We collect here the band gap, mean nearest-neighbour distance and density of states near the Fermi level of 14 sheets that contain phosphorus. Each value was computed with PBEsol using VASP.

```json
[
  {"crystal": "Fe2PCl", "band gap (eV)": 0.0, "mean nearest-neighbour distance (Å)": 2.293, "DOS within 0.2 eV of the Fermi level (states/eV per atom)": 0.8},
  {"crystal": "Ti2PTe2", "band gap (eV)": 0.0, "mean nearest-neighbour distance (Å)": 2.572, "DOS within 0.2 eV of the Fermi level (states/eV per atom)": 0.5},
  {"crystal": "TiPS4", "band gap (eV)": 0.0, "mean nearest-neighbour distance (Å)": 2.124, "DOS within 0.2 eV of the Fermi level (states/eV per atom)": 0.4},
  {"crystal": "ZrMnPTe2", "band gap (eV)": 0.0, "mean nearest-neighbour distance (Å)": 2.539, "DOS within 0.2 eV of the Fermi level (states/eV per atom)": 0.5},
  {"crystal": "TiPbPBr", "band gap (eV)": 0.0, "mean nearest-neighbour distance (Å)": 2.535, "DOS within 0.2 eV of the Fermi level (states/eV per atom)": 0.8},
  {"crystal": "Cr2PTe2", "band gap (eV)": 0.0, "mean nearest-neighbour distance (Å)": 2.458, "DOS within 0.2 eV of the Fermi level (states/eV per atom)": 0.4},
  {"crystal": "AlPTe2Se2", "band gap (eV)": 0.0, "mean nearest-neighbour distance (Å)": 2.557, "DOS within 0.2 eV of the Fermi level (states/eV per atom)": 0.4},
  {"crystal": "ZrTiPTe2", "band gap (eV)": 0.0, "mean nearest-neighbour distance (Å)": 2.637, "DOS within 0.2 eV of the Fermi level (states/eV per atom)": 0.5},
  {"crystal": "VPS4", "band gap (eV)": 0.0, "mean nearest-neighbour distance (Å)": 2.110, "DOS within 0.2 eV of the Fermi level (states/eV per atom)": 0.5},
  {"crystal": "HfPbPBr", "band gap (eV)": 0.0, "mean nearest-neighbour distance (Å)": 2.633, "DOS within 0.2 eV of the Fermi level (states/eV per atom)": 0.4},
  {"crystal": "V2PTe2", "band gap (eV)": 0.0, "mean nearest-neighbour distance (Å)": 2.480, "DOS within 0.2 eV of the Fermi level (states/eV per atom)": 0.6},
  {"crystal": "WPI", "band gap (eV)": 0.0, "mean nearest-neighbour distance (Å)": 2.549, "DOS within 0.2 eV of the Fermi level (states/eV per atom)": 0.6},
  {"crystal": "CrAlP2S6", "band gap (eV)": 0.0, "mean nearest-neighbour distance (Å)": 2.174, "DOS within 0.2 eV of the Fermi level (states/eV per atom)": 0.3},
  {"crystal": "ZrTiP2Cl2", "band gap (eV)": 0.0, "mean nearest-neighbour distance (Å)": 2.486, "DOS within 0.2 eV of the Fermi level (states/eV per atom)": 0.1}
]
```

The mean nearest-neighbour distance varies without a clear dependence on the density of states near the Fermi level. At 2.637 Å, the mean nearest-neighbour distance of ZrTiPTe2 is the largest in the set. At 2.110 Å, that of VPS4 is the smallest.